### Calculated band gaps for crystals of space group P4/mmm that contain oxygen

Using revPBE in FLEUR, the band gaps were calculated for 11 crystals of space group P4/mmm that contain oxygen, and the results are tabulated below. The geometries used were relaxed with PBEsol in advance. The mean atomic mass column follows directly from each formula and was not calculated.

```
crystal     band gap (eV)  mean atomic mass (u)
Sr2ZrSnO6            2.82                  48.1
Ba2TiSnO6            1.94                  53.7
Ba2ZrTiO6            1.91                  51.0
MgZnO2               1.71                  30.4
HfSnO4               0.98                  60.2
Ba2GeSnO6            0.15                  56.2
Nb2SnPbO6            0.00                  60.8
La3Al2FeO9           0.00                  44.7
Sr2ZrOsO6            0.00                  55.3
HfVCu2O4             0.00                  52.6
Sr2ZrRuO6            0.00                  46.4
```

Sorting by band gap does not bring the mean atomic mass into any clear order.

Band gaps calculated with revPBE are usually smaller than measured ones.